**Antimony-doped crystals compared by substitution energy, maximum gap near the Fermi level, change in volume per atom and distance to the site's neighbours**

Here we have 9 antimony-doped crystals, and for each one the substitution energy, maximum gap near the Fermi level, change in volume per atom and distance to the site's neighbours were calculated with r2SCAN+D3(BJ), using the unnamed code.

```
crystal       crystal structure                      defect  substitution energy (eV)  max. gap near the Fermi level (eV)  change in volume (%)  mean distance to neighbours (Å)
SiS2                     P2_1/c  Sb-doped, cell of 36 atoms                     2.671                                 1.7                   3.1                            2.481
CuCSN                       R3m  Sb-doped, cell of 32 atoms                     2.038                                 1.7                   3.6                            2.081
GaS                        R-3m  Sb-doped, cell of 52 atoms                     2.765                                 1.7                   1.3                            2.555
MoS2                        R3m  Sb-doped, cell of 48 atoms                     2.550                                 0.9                   0.5                            2.720
W2Se3S                     P3m1  Sb-doped, cell of 24 atoms                     2.273                                 0.9                   1.2                            2.743
GaInTeSe                    R3m  Sb-doped, cell of 28 atoms                     1.230                                 0.7                  −1.0                            2.609
GeBiTe3                   P-31m  Sb-doped, cell of 30 atoms                     0.445                                 0.7                  −0.5                            3.109
Ga3In3Te4Se2                 Cm  Sb-doped, cell of 36 atoms                     1.490                                 0.6                  −1.3                            2.726
Bi2Te2S                    R-3m  Sb-doped, cell of 35 atoms                     0.382                                 0.6                  −0.4                            2.990
```

Sb-doped CuCSN comes out with the largest change in volume per atom in the table, 3.6 %, while Sb-doped Ga3In3Te4Se2 has the smallest, −1.3 %. Looking across the table, a larger maximum gap near the Fermi level tends to come with a larger change in volume per atom. An exception is Sb-doped GaInTeSe: its maximum gap near the Fermi level is larger than that of Sb-doped Bi2Te2S (0.7 eV against 0.6 eV), yet its change in volume per atom is smaller (−1.0 % against −0.4 %). Of the crystals here, 4 contain tellurium. Their mean change in volume per atom is −0.8 %, against 1.9 % for the others.

All the defects are neutral, with energies taken for atoms exchanged with the pure elements.